Below are 10 crystals that contain magnesium with their density, effective electron mass and band gap. All values were calculated with PBE using VASP.

| crystal | structure | density (g/cm³) | electron mass (mₑ) | band gap (eV) |
|---|---|---|---|---|
| Ca2Li2Mg2O5 | P-3m1 | 3.1 | 0.962 | 4.02 |
| MgGeO2 | P3m1 | 3.4 | 0.670 | 1.45 |
| MgF2 | Pbcn | 3.1 | 0.523 | 7.04 |
| K2MgSiO4 | F-43m | 2.4 | 0.459 | 2.82 |
| Mg4NbInO8 | I-4 | 3.7 | 0.417 | 2.68 |
| Mg2Ge3O8 | P6_3mc | 4.7 | 0.308 | 2.53 |
| MgPbTeSe | R3m | 6.5 | 0.227 | 0.55 |
| Mg5Cd3Se3S5 | Cm | 3.5 | 0.197 | 1.84 |
| MgGa2N2 | R-3m | 5.3 | 0.157 | 1.40 |
| Mg2Zn3Te4S | Cm | 4.5 | 0.131 | 1.49 |

Of all the entries, Ca2Li2Mg2O5 has the largest effective electron mass, at 0.962 mₑ. The smallest effective electron mass, 0.131 mₑ, is found for Mg2Zn3Te4S. Where the effective electron mass is larger, the density is mostly lower. MgPbTeSe and Mg2Zn3Te4S run against this: MgPbTeSe has the larger effective electron mass (0.227 mₑ against 0.131 mₑ), yet its density is higher, 6.5 g/cm³ against 4.5 g/cm³. Not all of these crystals need be makeable, as calculations of this kind do not show that, and some exist only on paper.